For 18 sheets that contain selenium, this entry gives minimum direct gap and electron affinity as obtained from r2SCAN+D4 calculations in VASP. The crystal structures had been relaxed with PBE+D3(BJ) before these calculations.

| crystal | form | minimum direct gap (eV) | electron affinity (eV) |
|---|---|---|---|
| BiSb3Te3Se3 | 2 layers | 0.163 | 4.726 |
| BiSbTe2Se | 2 layers | 0.623 | 4.405 |
| Bi4Te5Se | 2 layers | 0.730 | 4.460 |
| Bi4Se5S | 2 layers | 0.750 | 5.043 |
| Bi2Se3 | 2 layers | 0.753 | 5.006 |
| Bi2TeSe2 | 3 layers | 0.913 | 4.736 |
| As2Se3 | 2 layers | 0.962 | 4.386 |
| MgIn2Se4 | 2 layers | 1.044 | 4.571 |
| Sb2Se3 | 3 layers | 1.079 | 4.191 |
| BiSb3Te4Se2 | single layer | 1.162 | 4.178 |
| Bi2Sb4Te6Se3 | single layer | 1.208 | 4.234 |
| Bi2Sb4Te3Se6 | single layer | 1.294 | 4.573 |
| BiSbTeSe2 | single layer | 1.388 | 4.578 |
| In3TeSeS | 2 layers | 1.473 | 4.322 |
| GaSe | turned 180°, Se over Se | 2.164 | 3.750 |
| InSe | single layer | 2.166 | 4.197 |
| Ga2SeS | 2 layers | 2.241 | 3.678 |
| Al2SeS | parallel, Se over Al | 2.929 | 3.997 |

Bi4Se5S shows the largest electron affinity in the table (5.043 eV), while Ga2SeS shows the smallest (3.678 eV). Crystals with a larger minimum direct gap tend to have a smaller electron affinity. Against the trend, BiSbTeSe2 combines a larger minimum direct gap than As2Se3 (1.388 eV versus 0.962 eV) with a larger electron affinity (4.578 eV versus 4.386 eV). In the comparison of Bi2TeSe2 with BiSbTe2Se, too, the tendency does not hold. With 0.913 eV, Bi2TeSe2 has the larger minimum direct gap of the two (BiSbTe2Se: 0.623 eV), yet its electron affinity of 4.736 eV is larger than the 4.405 eV found for BiSbTe2Se.